Using MACE-MPA-0 in MACE 0.3.16, the transverse speed of sound and shear modulus were calculated for 14 crystals of three elements, and the results are tabulated below.

```
crystal   structure  transverse speed of sound (km/s)  shear modulus (GPa)
Hg3SeS2          Cm                              1.36                   13
ZnCd2Se3       P3m1                              1.71                   15
MnFeNi         Fmm2                              3.01                   75
TaNbN2           Pm                              2.99                   98
Ti2MoN3       P-3m1                              3.96                  103
CoNiW2         Pmmm                              2.62                  105
Ta3AsP2          Cm                              3.29                  126
InFeCo2     Heusler                              2.73                   67
Th2FeN3        Immm                              2.76                   83
Ni2CuTe4     spinel                              1.74                   22
TiTa2Al9       Fmmm                              4.25                  106
ZnCoTe2      P4/mmm                              1.95                   28
Ni4BiAs3       Pmm2                              2.11                   39
Sc4Al3N7        R3m                              5.83                  141
```

Sc4Al3N7 has the highest transverse speed of sound (5.83 km/s), while Hg3SeS2 has the lowest transverse speed of sound (1.36 km/s). The transverse speed of sound and the shear modulus broadly move together: crystals with a higher transverse speed of sound generally have a higher shear modulus. Compare MnFeNi with CoNiW2: the transverse speed of sound is 3.01 km/s against 2.62 km/s, so higher for MnFeNi, while the shear modulus of MnFeNi is lower, 75 GPa against 105 GPa. Splitting the table, the 4 crystals that contain nitrogen give a mean transverse speed of sound of 3.88 km/s, and the rest give 2.48 km/s.